The table lists the work function and density of states near the Fermi level of 15 films that contain ruthenium, calculated with PBEsol in SIESTA. The calculations used crystal structures that had been relaxed with r2SCAN.

\begin{tabular}{lrrrr}
\hline
crystal & crystal structure & film & work function (eV) & DOS within 0.2 eV of the Fermi level (states/eV per atom) \\
\hline
Ni2PtRu3(100) & Pmma & 7.4 Å & 4.9 & 1.727 \\
Rh2Ru5(100) & C2/m & 4.4 Å & 4.6 & 1.556 \\
PtRu(11-20) & WC type & 8.2 Å & 4.9 & 1.452 \\
RhRu(001) & C2/m & 12.3 Å & 5.0 & 1.372 \\
NiRuMo(001) & C2/m & 6.0 Å & 4.7 & 1.193 \\
PtRu5(010) & Pmmn & 19.3 Å & 5.1 & 1.088 \\
Ru2Si(100) & Pnma & 10.5 Å & 4.3 & 0.866 \\
TiAlCoRu(110) & F-43m & 6.3 Å & 4.3 & 0.779 \\
Al3Ru4Mo(100) & I4/mmm & 10.6 Å & 4.8 & 0.696 \\
RuWO4(100) & Cmmm & 10.2 Å & 5.4 & 0.677 \\
Al4CuRu(100) & I422 & 8.9 Å & 4.2 & 0.540 \\
BaRu2O6(11-20) & P-31m & 10.6 Å & 4.8 & 0.539 \\
RuO3(11-20) & P6\_322 & 11.8 Å & 6.4 & 0.474 \\
RuB2(100) & Pmmn & 5.7 Å & 5.1 & 0.370 \\
Al6CuRu2(100) & C2/m & 16.7 Å & 3.8 & 0.320 \\
\hline
\end{tabular}

Sorting the crystals by density of states near the Fermi level does not produce any clear ordering in work function. A mean work function of 5.5 eV is found for the 3 crystals that contain oxygen, and one of 4.6 eV for the rest.